For this numerical experiment the maximum zone-centre phonon frequency without LO shift, minimum direct gap, minimum optical phonon frequency and density of 8 crystals of space group P-6m2 were calculated with r2SCAN, using the unnamed plane-wave code, and the results are collected in the following table.

| crystal | max. phonon at Γ, no LO shift (cm⁻¹) | minimum direct gap (eV) | min. optical phonon at Γ (cm⁻¹) | density (g/cm³) |
|---|---|---|---|---|
| KCdCO3F | 1469.8 | 2.68 | −216.49 | 3.929 |
| TiSiO4 | 1207.1 | 4.42 | −37.90 | 1.896 |
| Y5GaN6 | 748.0 | 1.38 | 76.73 | 5.077 |
| Mg4Se3S | 290.1 | 2.90 | 71.92 | 3.202 |
| Zn4Se3S | 280.3 | 1.07 | −102.93 | 4.814 |
| Ca2SeS | 231.0 | 3.29 | 102.98 | 2.645 |
| Na6BiSb | 198.7 | 0.56 | 43.26 | 3.251 |
| Pb6TeSe5 | 149.5 | 1.16 | 19.48 | 6.577 |

The density of Pb6TeSe5, 6.577 g/cm³, is the highest in the set, whereas that of TiSiO4, 1.896 g/cm³, is the lowest. As a rule, though not without exceptions, the crystals with a larger minimum direct gap are those with a lower density. Not all crystals follow the trend, as Y5GaN6 and Na6BiSb show. The minimum direct gap is larger for Y5GaN6 (1.38 eV versus 0.56 eV), but the density of Y5GaN6, 5.077 g/cm³, is higher than that of Na6BiSb, 3.251 g/cm³.

The phonon frequencies are listed in the table below, and any negative value in it is to be read as an imaginary frequency. An imaginary frequency indicates that the structure, as computed, is not stable in this form.